This page collects calculated band gaps for 10 crystals that contain oxygen. The calculations used WC in GPAW 26.7.0. We did not relax the structures again here. They had already been relaxed with PBEsol. Mean atomic masses were not calculated. They were taken from the formulas.

```
crystal            mean atomic mass (u)  band gap (eV)
CaMgC2O6 (R-3)                       18           5.08
YTaO4 (C2/c)                         56           3.95
Y2AlGaO6 (R-3)                       37           4.92
Pd2SiO4 (spinel)                     44           0.00
ScTaO4 (Cmmm)                        48           2.55
InAg5BiO6 (P312)                     74           0.00
ScPO4 (I4_1/amd)                     23           4.66
AlI3O9 (P6_3)                        42           3.07
Mg4SiGeO8 (F-43m)                    23           3.94
ZnRh2O4 (spinel)                     48           0.85
```

Crystals with a higher mean atomic mass mostly have a smaller band gap. An example against the trend: YTaO4 has a mean atomic mass of 56 u, Pd2SiO4 one of 44 u. The band gap of YTaO4 is 3.95 eV, which is larger than 0.00 eV for Pd2SiO4. Calculations like these do not show which crystals can be made. A few of the crystals listed exist only on paper.